Using VASP 6.6.1 and r2SCAN, we calculated the minimum direct gap, surface energy and mean nearest-neighbour distance of 10 films with (110) faces that contain arsenic, and the table that follows lists them for each crystal.

| crystal | crystal structure | film | minimum direct gap (eV) | surface energy (J/m²) | mean nearest-neighbour distance (Å) |
|---|---|---|---|---|---|
| TiRhAs(110) | half-Heusler | 4.1 Å | 0.6 | 1.8 | 2.38 |
| BAs(110) | zinc blende | 15.2 Å | 1.7 | 1.6 | 2.05 |
| BSi2As(110) | I-42d | 3.6 Å | 0.7 | 1.3 | 1.99 |
| YAsO4(110) | I4_1/amd | 5.0 Å | 4.3 | 1.0 | 1.79 |
| Al2AsP(110) | Pmn2_1 | 6.8 Å | 2.2 | 0.8 | 2.33 |
| MgSiAs2(110) | I-42d | 10.5 Å | 1.2 | 0.7 | 2.39 |
| GaAs(110) | zinc blende | 14.3 Å | 1.3 | 0.7 | 2.44 |
| AlGa2As3(110) | Cmc2_1 | 11.8 Å | 1.8 | 0.7 | 2.42 |
| MgSnAs2(110) | I-42d | 10.8 Å | 1.2 | 0.7 | 2.58 |
| CdSnAs2(110) | I-42d | 8.7 Å | 1.0 | 0.6 | 2.60 |

There is a general tendency in the table for the surface energy to decrease as the mean nearest-neighbour distance increases. Not every pair follows the trend. Compare TiRhAs(110) and YAsO4(110): the mean nearest-neighbour distance is 2.38 Å for TiRhAs(110) and 1.79 Å for YAsO4(110), while the surface energy is 1.8 J/m² and 1.0 J/m², so here the surface energy is higher for the crystal whose mean nearest-neighbour distance is larger.